Defect formation energy, maximum atomic spin moment and outward shift of the neighbours of point defects in crystals that contain vanadium

For 13 point defects in crystals that contain vanadium, the defect formation energy, maximum atomic spin moment and outward shift of the neighbours were computed at the PBEsol level with the unnamed plane-wave code. The results are collected in the table.

| crystal | crystal structure | defect | defect formation energy (eV) | max. spin moment of an atom (μB) | mean outward shift of neighbours (Å) |
|---|---|---|---|---|---|
| Sr2VO4 | I4/mmm | V vacancy, cell of 34 atoms | 5.055 | 0.000 | 0.16 |
| NaV3O8 | P2_1/m | O vacancy (site 1 of 8), cell of 47 atoms | 3.869 | 0.251 | 0.03 |
| V2CuO6 | P-1 | O vacancy (site 3 of 3), cell of 35 atoms | 2.636 | 0.369 | 0.17 |
| TaVAl2O8 | Cm | Al vacancy (site 1 of 2), cell of 35 atoms | 12.722 | 0.487 | 0.13 |
| TiVO4 | P-42_1m | V-on-Ti antisite, cell of 24 atoms | 1.937 | 0.840 | -0.03 |
| Ti3VO8 | Cm | O vacancy (site 7 of 8), cell of 35 atoms | 4.902 | 1.059 | 0.11 |
| NbVO5 | Cc | V vacancy, cell of 27 atoms | 15.401 | 1.224 | 0.33 |
| NbVO4 | P2_1 | O vacancy (site 3 of 4), cell of 35 atoms | 5.083 | 1.365 | 0.23 |
| Nb4VSe8 | P6_3/mmc | V-on-Nb antisite (site 2 of 2), cell of 26 atoms | 0.739 | 1.565 | -0.07 |
| Na3VO4 | I-42m | V-on-Na antisite (site 1 of 2), +2.4% biaxial strain in the (001) plane, cell of 32 atoms | 2.454 | 1.631 | -0.35 |
| ZrVF6 | Fm-3m | Zr-on-V antisite, cell of 32 atoms | 0.047 | 2.046 | 0.03 |
| CsVBr3 | P6_3/mmc | Cs vacancy, cell of 29 atoms | 1.901 | 2.346 | 0.02 |
| V2Mn2O7 | C2/m | O vacancy (3-fold site), cell of 32 atoms | 4.500 | 3.735 | 0.25 |

Crystals with a higher defect formation energy tend to have a larger outward shift of the neighbours as well. This tendency is not followed by the Al vacancy in TaVAl2O8 and the O vacancy in V2Mn2O7. Although the Al vacancy in TaVAl2O8 has the higher defect formation energy (12.722 eV against 4.500 eV), its outward shift of the neighbours is smaller (0.13 Å against 0.25 Å). The largest outward shift of the neighbours in the table is found for the V vacancy in NbVO5 (0.33 Å), the smallest for the V-on-Na antisite in Na3VO4 (-0.35 Å).